# Calculated values of Debye temperature, Fermi velocity and basal-plane product of resistivity and mean free path for crystals of space group P4/mmm that contain gallium

The table lists 7 crystals of space group P4/mmm that contain gallium together with their Debye temperature, Fermi velocity and basal-plane product of resistivity and mean free path, calculated with PBEsol in the unnamed plane-wave code.

```
crystal  elastic Debye temperature (K)  mean Fermi velocity (×10⁵ m/s)  basal-plane product of resistivity and mean free path (×10⁻¹⁶ Ω m²)
Sc2ZnGa                          384.7                             3.4                                                                14.22
AlGaIr2                          300.9                             3.5                                                                18.14
Sc2AlGa                          381.4                             3.9                                                                19.41
NbGaCo2                          448.2                             3.9                                                                 7.79
TiGa                             459.2                             4.3                                                                 8.42
AlGaRu2                          484.4                             4.5                                                                 5.88
TiGa2Ag                          355.8                             4.9                                                                17.32
```

The Debye temperature ranges from 300.9 K for AlGaIr2 to 484.4 K for AlGaRu2. Crystals with a larger basal-plane product of resistivity and mean free path tend to have a lower Debye temperature. An exception is Sc2AlGa compared with AlGaIr2. Although Sc2AlGa has the larger basal-plane product of resistivity and mean free path, 19.41 ×10⁻¹⁶ Ω m² against 18.14 ×10⁻¹⁶ Ω m², its Debye temperature of 381.4 K is higher than the 300.9 K of AlGaIr2.